# Computed values of ionisation energy and minimum direct gap for films with (10-10) faces

For 9 films with (10-10) faces, the ionisation energy and minimum direct gap were calculated with r2SCAN, using GPAW, and are given below. The crystal structures had been relaxed with PBEsol before these calculations.

<table>
<tr><th>crystal</th><th>crystal structure</th><th>film</th><th>ionisation energy (eV)</th><th>minimum direct gap (eV)</th></tr>
<tr><td>Sn(10-10)</td><td>P6_3/mmc</td><td>11.9 Å, H-capped</td><td>4.557</td><td>0.59</td></tr>
<tr><td>Li3N(10-10)</td><td>P6/mmm</td><td>9.4 Å</td><td>2.868</td><td>1.41</td></tr>
<tr><td>AlGaCu2O4(10-10)</td><td>P-3m1</td><td>10.1 Å</td><td>4.981</td><td>1.77</td></tr>
<tr><td>BP(10-10)</td><td>wurtzite</td><td>5.5 Å</td><td>5.609</td><td>1.87</td></tr>
<tr><td>GaN(10-10)</td><td>wurtzite</td><td>8.3 Å</td><td>5.935</td><td>2.15</td></tr>
<tr><td>ZnTe(10-10)</td><td>–</td><td>7 Å, Te at the surface</td><td>5.397</td><td>2.25</td></tr>
<tr><td>AlP(10-10)</td><td>wurtzite</td><td>6.7 Å</td><td>6.012</td><td>2.53</td></tr>
<tr><td>ZnS(10-10)</td><td>wurtzite</td><td>13.1 Å</td><td>6.219</td><td>2.84</td></tr>
<tr><td>Li2HfF6(10-10)</td><td>P-31m</td><td>8.6 Å</td><td>9.282</td><td>8.45</td></tr>
</table>

Of the crystals in the table, Li2HfF6(10-10) had the highest ionisation energy, at 9.282 eV, and Li3N(10-10) the lowest, at 2.868 eV. Where the ionisation energy was higher, the minimum direct gap was usually larger too. The tendency did not hold for Sn(10-10) and Li3N(10-10). Sn(10-10) had an ionisation energy of 4.557 eV and a minimum direct gap of 0.59 eV, while Li3N(10-10) had 2.868 eV and 1.41 eV, so the higher ionisation energy came with the smaller minimum direct gap.